For 15 crystals of space group Pm-3, the table gives the density of states near the Fermi level and lattice parameter a. The calculations used PBEsol as implemented in GPAW 26.7.0.

| crystal | DOS within 0.2 eV of the Fermi level (states/eV per atom) | a (Å) |
|---|---|---|
| AlPtW6 | 0.4 | 4.973 |
| AlGaMo6 | 0.4 | 4.918 |
| ZnNiW6 | 0.7 | 4.903 |
| Zr6ZnCu | 1.1 | 5.388 |
| Ti6AuIr | 1.2 | 4.998 |
| NiRuMo6 | 1.3 | 4.885 |
| Ti6AgIr | 1.3 | 5.007 |
| Nb6AlSb | 1.3 | 5.188 |
| Ti6CuIr | 1.3 | 4.943 |
| Ta6ZnNi | 1.4 | 5.079 |
| V6SiGe | 1.4 | 4.690 |
| Nb6ZnNi | 1.4 | 5.060 |
| Nb6InPb | 1.5 | 5.276 |
| V6AlGe | 1.7 | 4.741 |
| V6NiSi | 1.7 | 4.644 |

In this set, the lattice parameter a does not follow the density of states near the Fermi level in any clear way.